# Calculated lattice parameter c, formation energy and volume per atom for crystals of space group R-3m that contain boron

We calculated lattice parameter c, formation energy and volume per atom for 8 crystals of space group R-3m that contain boron with PBE in ABINIT 10.8.3, and the results are collected in the table below.

```
crystal,c (Å),formation energy (eV/atom),volume per atom (Å³)
B6Sb,12.0669,0.027,10.392
B6As,11.9229,-0.173,9.312
B6P,11.8548,-0.296,8.785
Y2HfB6,11.1737,-0.690,11.324
Ta2AlB6,10.2187,-0.455,9.035
Ta2MoB6,10.0226,-0.525,9.104
TaMo2B6,9.9231,-0.424,8.974
NbV2B6,9.4564,-0.709,8.393
```

In most cases a larger lattice parameter c goes along with a higher formation energy. Y2HfB6 goes against this: its lattice parameter c is larger than that of TaMo2B6 (11.1737 Å against 9.9231 Å), yet its formation energy is lower (-0.690 eV/atom against -0.424 eV/atom). The 3 crystals that contain tantalum have a mean lattice parameter c of 10.0548 Å, against 11.2949 Å for the rest.